Computed maximum shift of a host atom, outward shift of the neighbours and defect formation energy of germanium vacancies

Below are the maximum shift of a host atom, outward shift of the neighbours and defect formation energy of 12 germanium vacancies, all calculated with MACE-MPA-0 using MACE 0.3.16.

```
crystal     crystal structure                                      defect  max. shift of a host atom (Å)  mean outward shift of neighbours (Å)  defect formation energy (eV)
Si3Ge2C                  P3m1  Ge vacancy (site 1 of 2), cell of 23 atoms                            0.5                                 -0.43                          0.67
Ge5Sn                    P3m1  Ge vacancy (site 5 of 5), cell of 23 atoms                            0.4                                 -0.40                          0.70
Ge5Sn3                   Amm2  Ge vacancy (site 3 of 4), cell of 31 atoms                            0.5                                 -0.37                          0.88
SiGe2                    P3m1  Ge vacancy (site 6 of 8), cell of 35 atoms                            0.4                                 -0.36                          1.69
GeSe2                   I-42d                Ge vacancy, cell of 23 atoms                            0.9                                 -0.64                          2.21
Sr2Al2GaGe               Pmm2                Ge vacancy, cell of 23 atoms                            0.2                                 -0.14                          2.24
Ti4AlGeC2               P-6m2                Ge vacancy, cell of 31 atoms                            0.1                                  0.00                          2.26
SiGe                       Cm  Ge vacancy (site 1 of 4), cell of 31 atoms                            0.3                                 -0.26                          2.41
GePbC2                   P3m1  Ge vacancy (site 2 of 2), cell of 31 atoms                            1.0                                  0.75                          3.33
Ti5Ge3               P6_3/mcm                Ge vacancy, cell of 31 atoms                            0.1                                 -0.03                          3.73
GeC                      P3m1  Ge vacancy (site 3 of 5), cell of 29 atoms                            0.3                                  0.27                          5.34
Zn2GeSnO6                  R3                Ge vacancy, cell of 39 atoms                            0.3                                  0.18                          9.21
```

The defect formation energy and the outward shift of the neighbours tend to move together in this set: crystals with a higher defect formation energy usually have a larger outward shift of the neighbours. The tendency does not hold for the Ge vacancy in GeSe2 and the Ge vacancy in Ge5Sn. With 2.21 eV against 0.70 eV, the Ge vacancy in GeSe2 has the higher defect formation energy, but its outward shift of the neighbours, -0.64 Å, is smaller than that of the Ge vacancy in Ge5Sn, -0.40 Å. At the top of the outward shift of the neighbours range is the Ge vacancy in GePbC2 with 0.75 Å, and at the bottom is the Ge vacancy in GeSe2 with -0.64 Å. For the neutral defects listed, the energies are given for atoms exchanged with the pure elements.